Results for point defects in crystals that contain aluminium: distance to the site's neighbours, change in volume per atom and maximum gap near the Fermi level

For 7 point defects in crystals that contain aluminium, the distance to the site's neighbours, change in volume per atom and maximum gap near the Fermi level were computed with VASP 6.6.1 using PBEsol. The values are collected in the table below.

| crystal | crystal structure | defect | mean distance to neighbours (Å) | change in volume (%) | max. gap near the Fermi level (eV) |
|---|---|---|---|---|---|
| Al2SbAs | R3m | Si-doped, cell of 28 atoms | 2.5297 | -0.752 | 0.6 |
| Al2InP3 | P3m1 | Sn-doped, −2.4% biaxial strain in the (0001) plane, cell of 24 atoms | 2.5043 | 0.486 | 0.9 |
| AlGa5Sb6 | C222 | 8.33% Si | 2.4247 | -2.436 | 0.4 |
| AlGa5P6 | Cm | 6.67% Si | 2.2806 | -0.743 | 1.4 |
| Li3Al2GaO6 | C2/m | Hg-doped, cell of 36 atoms | 2.2024 | 5.527 | 2.9 |
| AlInCdO4 | Imma | Sb-doped, cell of 28 atoms | 2.1655 | 1.174 | 0.8 |
| AlGaO3 | Cm | 25% Pb | 2.1358 | 8.049 | 1.4 |

A larger distance to the site's neighbours generally goes along with a smaller change in volume per atom in this table. The tendency is not without exceptions. Thus Si-doped Al2SbAs has a larger distance to the site's neighbours than AlGa5Sb6 with 8.33% Si (2.5297 Å against 2.4247 Å), yet its change in volume per atom is larger: -0.752 % compared with -2.436 %. Splitting the table, one finds a mean change in volume per atom of 4.917 % among the 3 crystals that contain oxygen and of -0.861 % among the others. Of the crystals listed, AlGaO3 with 25% Pb has the largest change in volume per atom, at 8.049 %, and AlGa5Sb6 with 8.33% Si the smallest, at -2.436 %.